This table holds volume per atom, bulk modulus and density of 10 crystals of three elements. None of it is measured. I calculated everything with PBE in GPAW.

```
crystal           volume per atom (Å³)  bulk modulus (GPa)  density (g/cm³)
YNbO4 (P2_1)                     12.18              134.40            5.584
MgMnF4 (Cmmm)                    12.56               89.67            3.420
TaNb3P4 (C2)                     15.96              193.51            7.591
TaNbGe2 (P4/mmm)                 18.17              147.84            9.575
Zr3Te2S (R32)                    22.08              102.03            7.031
SiPbO4 (F-43m)                   24.81               84.91            3.339
In3As2P (P3m1)                   28.35               52.97            5.128
LaSn2Pb (P4/mmm)                 28.81               52.26            8.408
CaMgTe4 (P2_1/c)                 32.95               33.40            4.827
K5Br2Cl3 (C2/m)                  34.13               15.57            2.246
```

A larger volume per atom tends to go with a lower bulk modulus, though not in every case. Compare TaNb3P4 and YNbO4. The volume per atom of TaNb3P4 is larger (15.96 Å³ against 12.18 Å³), but its bulk modulus, 193.51 GPa, is higher than that of YNbO4, 134.40 GPa.

A further case is TaNbGe2 and MgMnF4. TaNbGe2 has a larger volume per atom than MgMnF4 (18.17 Å³ vs. 12.56 Å³), while its bulk modulus is higher (147.84 GPa vs. 89.67 GPa). The bulk modulus ranges from 15.57 GPa for K5Br2Cl3 to 193.51 GPa for TaNb3P4. I split the table: 3 crystals contain niobium, with a mean bulk modulus of 158.58 GPa. The rest have a mean of 61.54 GPa. PBE usually gives volumes slightly larger than measured, and so densities slightly too low.